## Volume per atom, effective electron mass and band gap of crystals that contain magnesium

Below you'll find the volume per atom, effective electron mass and band gap of 15 crystals that contain magnesium. Everything was calculated in SIESTA at the PBE+D3(BJ) level. Just to be clear, the mean atomic mass comes from the formula, not from the calculations. Keep in mind that PBE+D3(BJ) tends to give band gaps that are smaller than the measured values.

| crystal | structure | volume per atom (Å³) | electron mass (mₑ) | mean atomic mass (u) | band gap (eV) |
|---|---|---|---|---|---|
| Mg2SiO4 | spinel | 9.5 | 0.37 | 20.10 | 4.772 |
| Mg2SnH2O5 | Imm2 | 14.1 | 0.45 | 24.93 | 2.220 |
| Mg3GeO4 | Cmmm | 10.6 | 0.57 | 26.19 | 1.797 |
| MgS | wurtzite | 22.7 | 0.26 | 28.18 | 3.515 |
| MgZn2CdO4 | Pm | 13.1 | 0.17 | 41.43 | 0.820 |
| MgCdO2 | R-3m | 11.3 | 0.21 | 42.18 | 1.379 |
| Mg3HgO4 | Cmmm | 10.9 | 0.22 | 42.19 | 0.841 |
| MgZn3Cd2O6 | C2 | 13.5 | 0.14 | 45.10 | 0.671 |
| MgCdCl4 | C2/m | 23.5 | 0.44 | 46.42 | 3.978 |
| MgZn2CdS4 | P3m1 | 22.0 | 0.18 | 49.46 | 1.825 |
| Mg6Te3Se2S | Cm | 29.2 | 0.20 | 59.89 | 1.985 |
| MgZn3Se4 | Pmm2 | 24.1 | 0.12 | 67.04 | 1.663 |
| Mg3Ag2Se4 | P-43m | 25.6 | 0.10 | 67.17 | 0.955 |
| Mg3Ag2Te4 | P-43m | 30.9 | 0.10 | 88.78 | 1.068 |
| Mg2ZnHgTe3Se | Pm | 30.3 | 0.08 | 97.04 | 0.561 |

The range of effective electron mass runs from 0.08 mₑ for Mg2ZnHgTe3Se up to 0.57 mₑ for Mg3GeO4. Effective electron mass and mean atomic mass mostly pull in opposite directions in this table. It doesn't hold for MgCdCl4 compared with MgZn2CdO4. Its effective electron mass is larger (0.44 mₑ against 0.17 mₑ), yet its mean atomic mass, at 46.42 u, is higher than that of MgZn2CdO4, at 41.43 u.